The table below holds basal-plane Drude plasma energy, basal-plane product of resistivity and mean free path and density for 7 elemental crystals. All values were calculated with LDA using VASP 6.6.1. Expect densities slightly above measured values, since LDA usually gives slightly smaller volumes.

```
crystal  structure  basal-plane Drude plasma energy (eV)  basal-plane product of resistivity and mean free path (×10⁻¹⁶ Ω m²)  density (g/cm³)
Ti             hcp                                   4.0                                                               11.932             4.93
Ti          P6/mmm                                   3.6                                                               11.398             5.03
In             hcp                                  10.0                                                                7.504             7.68
In          I4/mmm                                  10.7                                                                7.142             7.72
Zn             hcp                                   8.7                                                               10.146             7.97
Fe             hcp                                   6.9                                                                4.512             9.69
Ir             hcp                                   8.7                                                                4.890            22.73
```

The highest density belongs to Ir (22.73 g/cm³) and the lowest to Ti (hcp) (4.93 g/cm³). Where the density is higher, the basal-plane product of resistivity and mean free path is mostly smaller. Zn and In (hcp) go against the trend. Density: 7.97 g/cm³ and 7.68 g/cm³. Basal-plane product of resistivity and mean free path: 10.146 ×10⁻¹⁶ Ω m² and 7.504 ×10⁻¹⁶ Ω m², so the basal-plane product of resistivity and mean free path of Zn is larger.